# Calculated Fermi velocity and density of states near the Fermi level for crystals that contain germanium

The table lists the Fermi velocity and density of states near the Fermi level of 10 crystals that contain germanium, calculated with PBE in GPAW. Geometries were relaxed with PBEsol before the runs reported here.

| crystal | structure | mean Fermi velocity (×10⁵ m/s) | DOS within 0.2 eV of the Fermi level (states/eV per atom) |
|---|---|---|---|
| SiGe | I-4m2 | 13.34 | 0.359 |
| Pd2SiGe | P4/mmm | 6.62 | 0.481 |
| Co2GeP | P-6m2 | 5.19 | 0.571 |
| RuGe2 | fluorite | 4.58 | 0.806 |
| TiTaGe2 | P4/mmm | 4.11 | 0.583 |
| HfTiGe2 | Amm2 | 4.11 | 0.444 |
| V2SiGe | Pmmm | 4.06 | 0.704 |
| Ca2AgGe | Amm2 | 3.82 | 0.598 |
| V2GePb | Pmmm | 3.36 | 0.901 |
| TiMoGe | P3m1 | 2.65 | 0.680 |

Broadly, a higher density of states near the Fermi level goes with a lower Fermi velocity in this set. Compare RuGe2 and Ca2AgGe: RuGe2 has the higher density of states near the Fermi level, 0.806 states/eV per atom against 0.598 states/eV per atom, yet its Fermi velocity of 4.58 ×10⁵ m/s is higher than the 3.82 ×10⁵ m/s found for Ca2AgGe. In this set, the density of states near the Fermi level is highest for V2GePb (0.901 states/eV per atom) and lowest for SiGe (0.359 states/eV per atom).